This log entry collects the elastic constant C33, bulk modulus and mean nearest-neighbour distance of 10 crystals of space group P4/mmm, calculated at the PET-OMat-S level in UPET.

| crystal | C33 (GPa) | bulk modulus (GPa) | mean nearest-neighbour distance (Å) |
|---|---|---|---|
| Al5RhW2 | 265.90 | 158.35 | 2.70 |
| Fe2CoPt5 | 248.18 | 174.00 | 2.70 |
| Rh6SiGe | 287.33 | 222.54 | 2.67 |
| Pd4SiGe | 162.99 | 140.19 | 2.49 |
| Zr2ZnPd | 126.14 | 114.56 | 2.90 |
| La2NiSiO6 | 322.45 | 175.07 | 2.00 |
| Ti2Al12WMo | 245.27 | 119.44 | 2.70 |
| TiNbAl2Ru4 | 349.09 | 213.00 | 2.65 |
| In4CuAu | 83.25 | 53.31 | 2.80 |
| PbSnS2 | 130.25 | 55.64 | 2.96 |

- On the whole, mean nearest-neighbour distance and bulk modulus move in opposite directions. Where the mean nearest-neighbour distance is larger, the bulk modulus is mostly lower.
- Not every pair follows the tendency. The mean nearest-neighbour distance of Fe2CoPt5 is larger than that of Pd4SiGe (2.70 Å versus 2.49 Å), while its bulk modulus of 174.00 GPa is higher than the 140.19 GPa of Pd4SiGe.
- Similar mean nearest-neighbour distance does not mean similar bulk modulus here. Rh6SiGe (2.67 Å) and Ti2Al12WMo (2.70 Å) reach 222.54 GPa and 119.44 GPa respectively.
- Of all entries, PbSnS2 comes out with the largest mean nearest-neighbour distance (2.96 Å) and La2NiSiO6 with the smallest mean nearest-neighbour distance (2.00 Å).

Whether every crystal listed here can actually be made is not settled by calculations like these, and some are known only on paper.